For 13 crystals of three elements, we calculated the mean nearest-neighbour distance, Young's modulus, Poisson's ratio and maximum zone-centre phonon frequency without LO shift with PET-OMat-S, using UPET, and gathered the results in the table.

| crystal | mean nearest-neighbour distance (Å) | Young's modulus (GPa) | Poisson's ratio | max. phonon at Γ, no LO shift (cm⁻¹) |
|---|---|---|---|---|
| In2Ni2Cu (P3m1) | 2.51 | 81.71 | 0.368 | 242.6 |
| MnCo2Ni2 (R-3m) | 2.48 | 236.04 | 0.202 | 273.4 |
| HfNbO4 (P-4m2) | 2.08 | 182.61 | 0.309 | 625.5 |
| Ni2SiGe (P2_1) | 2.37 | 91.61 | 0.395 | 356.3 |
| Sc2AlN3 (I4/mmm) | 2.10 | 365.27 | 0.192 | 708.3 |
| TaNb4C5 (C2/m) | 2.23 | 405.92 | 0.267 | 625.9 |
| Sc2Te2Se (P-6m2) | 2.80 | 45.21 | 0.348 | 295.6 |
| AlCo3Ni4 (P2/m) | 2.45 | 212.26 | 0.302 | 350.1 |
| CaLi9Co2 (P6/mmm) | 2.65 | 23.84 | 0.298 | 391.9 |
| LaTlO3 (cubic perovskite) | 2.33 | 105.02 | 0.362 | 641.3 |
| HfNiPb (half-Heusler) | 2.69 | 166.75 | 0.266 | 204.0 |
| InCuAu2 (Pmmm) | 2.88 | 55.13 | 0.412 | 147.5 |
| Co2RhIr (Cm) | 2.55 | 288.64 | 0.169 | 234.9 |

There is a clear tendency here for a higher maximum zone-centre phonon frequency without LO shift to come with a smaller mean nearest-neighbour distance. Compare Sc2Te2Se with Co2RhIr. Sc2Te2Se has a higher maximum zone-centre phonon frequency without LO shift, 295.6 cm⁻¹ against 234.9 cm⁻¹, and still its mean nearest-neighbour distance, at 2.80 Å, is larger than that of Co2RhIr, at 2.55 Å.